## Calculated Fermi velocity, lattice parameter a and formation energy across crystals with the Heusler structure that contain tin

This table gives the Fermi velocity, lattice parameter a and formation energy of 8 crystals with the Heusler structure that contain tin. Every value was computed with OFR2 using VASP.

| crystal | mean Fermi velocity (×10⁵ m/s) | a (Å) | formation energy (eV/atom) |
|---|---|---|---|
| TiPd2Sn | 3.60 | 6.39 | -0.5966 |
| MnAg2Sn | 7.89 | 6.59 | 0.1615 |
| MnPt2Sn | 7.23 | 6.38 | -0.3740 |
| MnCo2Sn | 5.29 | 5.91 | -0.1551 |
| MnPd2Sn | 7.23 | 6.34 | -0.4127 |
| ScPd2Sn | 5.12 | 6.51 | -0.8638 |
| LuPd2Sn | 5.81 | 6.63 | -0.8578 |
| MnAu2Sn | 8.79 | 6.62 | -0.0269 |

Sorting by Fermi velocity shows a tendency: the higher the Fermi velocity, the higher the formation energy, with some departures. For MnPd2Sn (Fermi velocity 7.23 ×10⁵ m/s, formation energy -0.4127 eV/atom) and MnCo2Sn (Fermi velocity 5.29 ×10⁵ m/s, formation energy -0.1551 eV/atom), the tendency fails: the higher Fermi velocity belongs to MnPd2Sn, yet its formation energy is lower. Splitting the table, the 5 crystals that contain manganese average -0.1614 eV/atom in formation energy, while the others average -0.7727 eV/atom. MnAg2Sn has the highest formation energy in the table, at 0.1615 eV/atom, and ScPd2Sn the lowest, at -0.8638 eV/atom.